We look at 12 crystals that contain gold in this table. The transverse speed of sound and mean nearest-neighbour distance were calculated with PET-OMat-S, using UPET. The mean atomic mass is not a calculated result. It follows from the formula.

| crystal | structure | transverse speed of sound (km/s) | mean nearest-neighbour distance (Å) | mean atomic mass (u) |
|---|---|---|---|---|
| ErScGaAu | F-43m | 1.50 | 3.0226 | 119.73 |
| InAu2Sb3 | Imm2 | 1.16 | 2.7397 | 145.67 |
| AuPdGe2 | Pmn2_1 | 1.52 | 2.5833 | 112.16 |
| YMgCdAu | F-43m | 1.57 | 3.0486 | 105.65 |
| CsRb3Au7Sn2 | R3m | 1.13 | 2.9825 | 154.27 |
| Y2Au2GeSn | P3m1 | 2.10 | 2.8330 | 127.18 |
| Ni3Au2Sn2 | Cm | 1.54 | 2.5492 | 115.35 |
| NiAu3Sn4 | P2/m | 1.42 | 2.7040 | 140.56 |
| In2AuSb3 | Cm | 0.91 | 2.7524 | 131.98 |
| LiAu2H6 | P321 | 1.79 | 1.8409 | 45.21 |
| AuPd | P4/mmm | 1.35 | 2.8491 | 151.69 |
| Sr2Au3PdGe4 | I2_12_12_1 | 1.58 | 2.7600 | 116.31 |

The mean atomic mass and the transverse speed of sound mostly move in opposite directions here. Where the mean atomic mass is higher, the transverse speed of sound is usually lower. Take Y2Au2GeSn and AuPdGe2. The mean atomic mass of Y2Au2GeSn is higher, 127.18 u against 112.16 u. But its transverse speed of sound is higher, 2.10 km/s against 1.52 km/s.

Also look at AuPd and In2AuSb3. With 151.69 u, AuPd has a higher mean atomic mass than In2AuSb3, which has 131.98 u. The transverse speed of sound does not follow. It is 1.35 km/s for AuPd and 0.91 km/s for In2AuSb3. So the transverse speed of sound of AuPd is higher. Among the crystals that contain germanium, 3 in all, the mean transverse speed of sound is 1.73 km/s. Among the others it is 1.37 km/s.